# Computed formation energy and lattice parameter c, crystals of space group Amm2 that contain chlorine

The table below lists the formation energy and lattice parameter c of 6 crystals of space group Amm2 that contain chlorine, which we calculate with optB88-vdW in CP2K. We take the mean atomic mass from the formula, not from the calculations.

| crystal | formation energy (eV/atom) | mean atomic mass (u) | c (Å) |
|---|---|---|---|
| La2I3Cl3 | -2.32 | 95.6 | 12.5092 |
| KInBrCl | -1.57 | 67.3 | 12.1733 |
| Cs2PdBr3Cl | -1.53 | 92.5 | 11.0786 |
| K2PdBr3Cl | -1.51 | 65.7 | 10.6325 |
| InAuBrCl | -0.61 | 106.8 | 10.2901 |
| InCuBrCl | -0.63 | 73.4 | 10.2175 |

The table places La2I3Cl3 at one end of the lattice parameter c range, with 12.5092 Å, and InCuBrCl at the other, with 10.2175 Å. Most crystals that have a higher formation energy show a smaller lattice parameter c. The tendency does not hold for InAuBrCl and InCuBrCl. With -0.61 eV/atom against -0.63 eV/atom, InAuBrCl has the higher formation energy, yet its lattice parameter c (10.2901 Å) is larger than that of InCuBrCl (10.2175 Å).